# Calculated volume per atom, minimum optical phonon frequency and longitudinal speed of sound for crystals of space group I-4m2

In the following table, 18 crystals of space group I-4m2 are compared by their volume per atom, minimum optical phonon frequency and longitudinal speed of sound. These values come from calculations with PBEsol in VASP.

```
crystal     volume per atom (Å³)  min. optical phonon at Γ (cm⁻¹)  longitudinal speed of sound (km/s)
SnSiO4                     11.21                           141.02                                7.36
Al2InN3                    11.97                           156.57                                7.78
NbAl2Ru                    14.95                           140.45                                6.10
ZrPtRuSi2                  15.37                           110.18                                5.98
AlSnBrN2                   15.48                            92.79                                6.11
Al3As2N                    17.70                            78.59                                6.40
AlGa2As2N                  18.41                            71.42                                5.54
KMnCuS2                    19.75                            86.64                                4.21
Al2BSbAs2                  21.52                            56.24                                5.46
Zn5TeSe2S2                 22.11                            45.29                                4.55
Al2GaSbP2                  23.04                            70.50                                5.81
Mg3SeS2                    23.68                            80.36                                5.54
Mg2HgSe2S                  25.75                            32.72                                3.90
Zn3Te2Se                   26.04                            53.15                                3.96
MgScSe2I                   28.92                            34.52                                3.86
GaIn2Sb2As                 30.43                            43.97                                3.84
Hg3Te2Se                   32.68                            18.75                                2.82
CdHg4Te5                   34.56                            20.25                                2.83
```

When the crystals are compared, those with a larger volume per atom usually show a lower minimum optical phonon frequency, though there may be exceptions. An exception is Mg3SeS2: its volume per atom is larger than that of Al2BSbAs2 (23.68 Å³ against 21.52 Å³), yet its minimum optical phonon frequency is higher (80.36 cm⁻¹ against 56.24 cm⁻¹). The same kind of deviation appears for KMnCuS2 and Al3As2N. The volume per atom of KMnCuS2 is larger (19.75 Å³ against 17.70 Å³), while its minimum optical phonon frequency, 86.64 cm⁻¹, is higher than the value of 78.59 cm⁻¹ for Al3As2N. Looking at the minimum optical phonon frequency, the two ends of the range are Al2InN3 with 156.57 cm⁻¹ and Hg3Te2Se with 18.75 cm⁻¹. The 3 crystals that contain mercury have a mean minimum optical phonon frequency of 23.91 cm⁻¹, while the others have a mean minimum optical phonon frequency of 84.11 cm⁻¹. Calculations like these do not show whether all of these crystals can actually be made, and some of them exist only on paper.